**Calculated mean nearest-neighbour distance and density for crystals of space group C2 that contain silicon**

What follows is a table of mean nearest-neighbour distance and density for 7 crystals of space group C2 that contain silicon, computed with PBEsol in VASP 6.6.1.

| crystal | mean nearest-neighbour distance (Å) | density (g/cm³) |
|---|---|---|
| Si3Ge5Sn2 | 2.45 | 4.8 |
| Si3TeO8 | 1.65 | 3.0 |
| HfTiSi3Ge | 2.60 | 7.0 |
| TiVSi2Ge2 | 2.53 | 5.9 |
| WSiGe2O8 | 1.71 | 4.0 |
| Zr2Hf3Ti2Si5 | 2.72 | 7.7 |
| ZrSi2O6 | 1.66 | 2.9 |

Of the crystals in the table, Zr2Hf3Ti2Si5 has the highest density (7.7 g/cm³) and ZrSi2O6 the lowest density (2.9 g/cm³). There is a tendency for a larger mean nearest-neighbour distance to go with a higher density. It is a tendency, not a strict rule. The tendency does not hold for ZrSi2O6 and Si3TeO8. Although ZrSi2O6 has a larger mean nearest-neighbour distance (1.66 Å against 1.65 Å), its density (2.9 g/cm³) is lower than that of Si3TeO8 (3.0 g/cm³). The 3 crystals that contain titanium have a mean density of 6.9 g/cm³, the others one of 3.7 g/cm³. One caution: a calculation of this kind does not show that a crystal can be made. Some of the ones here exist only on paper.